Mean nearest-neighbour distance and surface energy for a set of films that contain tantalum

This table holds calculated values of the mean nearest-neighbour distance and surface energy for 8 films that contain tantalum. All calculations used SevenNet-0+D3(BJ) and were run in SevenNet.

| crystal | crystal structure | film | mean nearest-neighbour distance (Å) | surface energy (J/m²) |
|---|---|---|---|---|
| LaTaSi2O8(100) | I-4m2 | 3.4 Å | 1.73 | 0.9 |
| TaAlO4(010) | Pbcn | 11.3 Å | 1.84 | 1.5 |
| LiTaO3(11-20) | R3c | 7.7 Å | 1.91 | 1.6 |
| TaGaO4(010) | P2/c | 11.2 Å | 1.91 | 1.5 |
| TaNO(001) | P2_1/c | 5.1 Å | 1.92 | 1.7 |
| Ta2O5(010) | Cmmm | 6.6 Å | 1.94 | 0.8 |
| ScTaO4(001) | P2/c | 10.3 Å | 1.94 | 1.5 |
| YTaO4(010) | P2/c | 10.8 Å | 1.97 | 1.0 |

We see no clear connection between the mean nearest-neighbour distance and the surface energy among these crystals. Of all entries, TaNO(001) has the highest surface energy (1.7 J/m²), while Ta2O5(010) has the lowest (0.8 J/m²).